# Calculated values of elastic constant C44, maximum zone-centre phonon frequency without LO shift and elastic constant C33 for crystals that contain cobalt

The table below lists the elastic constant C44, maximum zone-centre phonon frequency without LO shift and elastic constant C33 of 11 crystals that contain cobalt, as they were calculated with PET-OMat-S in UPET 0.3.1.

```
crystal,structure,C44 (GPa),"max. phonon at Γ, no LO shift (cm⁻¹)",C33 (GPa)
Co3NiSn4,R3,42.4,217,178
Co3Ni2Pt,I4_1/amd,135.3,259,247
Co5Cu3,P-6m2,57.8,266,307
MnCo3,R-3m,59.2,292,249
CoNi3,R-3m,82.0,294,380
CoRuAs,P4/nmm,66.1,309,398
Ti4Co4NiRu,P4/mmm,74.4,336,280
Co4RuSi10,I4/mmm,86.7,374,226
Co4SiGe3,R3,71.0,379,295
Mn3CoSi4,R3,125.2,459,351
CsLiCoF4,P4/mmm,0.8,473,42
```

Between the maximum zone-centre phonon frequency without LO shift and the elastic constant C44, no clear relation could be made out for these crystals. Averaged over the 3 crystals that contain silicon, the maximum zone-centre phonon frequency without LO shift came to 404 cm⁻¹, against 306 cm⁻¹ for the remaining crystals.